Films that contain copper: surface energy and work function

Here we have 12 films that contain copper, and the table gives their surface energy and work function as we calculate them with PBE in GPAW 26.7.0.

<table>
<tr><th>crystal</th><th>crystal structure</th><th>film</th><th>surface energy (J/m²)</th><th>work function (eV)</th></tr>
<tr><td>NiCu(110)</td><td>P4/mmm</td><td>3.5 Å</td><td>1.867</td><td>4.924</td></tr>
<tr><td>CuPt(11-20)</td><td>WC type</td><td>5.5 Å</td><td>1.773</td><td>5.098</td></tr>
<tr><td>Co3NiCu2(100)</td><td>C2/m</td><td>4.1 Å</td><td>1.730</td><td>4.909</td></tr>
<tr><td>CuAu(110)</td><td>P4/mmm</td><td>6.2 Å</td><td>1.468</td><td>4.576</td></tr>
<tr><td>CuPd(110)</td><td>CsCl type</td><td>8.5 Å</td><td>1.378</td><td>5.037</td></tr>
<tr><td>CoCu2(110)</td><td>fluorite</td><td>9.8 Å</td><td>1.080</td><td>4.547</td></tr>
<tr><td>InCu2Sb(11-20)</td><td>P-6m2</td><td>6.3 Å</td><td>0.757</td><td>4.523</td></tr>
<tr><td>CuAg2Sn(100)</td><td>Pmn2_1</td><td>9.5 Å</td><td>0.596</td><td>4.458</td></tr>
<tr><td>CuAu5Sn6(10-10)</td><td>P-3m1</td><td>7.6 Å</td><td>0.584</td><td>4.176</td></tr>
<tr><td>Sr2CuO4(001)</td><td>I4/mmm</td><td>18.6 Å</td><td>0.512</td><td>3.822</td></tr>
<tr><td>In2Cu(010)</td><td>C2/m</td><td>8.9 Å</td><td>0.432</td><td>3.889</td></tr>
<tr><td>In8CuAu(010)</td><td>C222</td><td>6.0 Å</td><td>0.375</td><td>4.059</td></tr>
</table>

When the work function goes up, the surface energy mostly goes up with it. Compare CuPd(110) with Co3NiCu2(100). With 5.037 eV against 4.909 eV, CuPd(110) has the larger work function, yet its surface energy of 1.378 J/m² comes out lower than the 1.730 J/m² we find for Co3NiCu2(100). Now look at In8CuAu(010) and Sr2CuO4(001), which give another exception. The work function of In8CuAu(010) is larger (4.059 eV versus 3.822 eV), but its surface energy comes out lower than that of Sr2CuO4(001) (0.375 J/m² versus 0.512 J/m²). If we split the table, the 3 crystals that contain indium average 4.157 eV in work function, while the rest average 4.616 eV.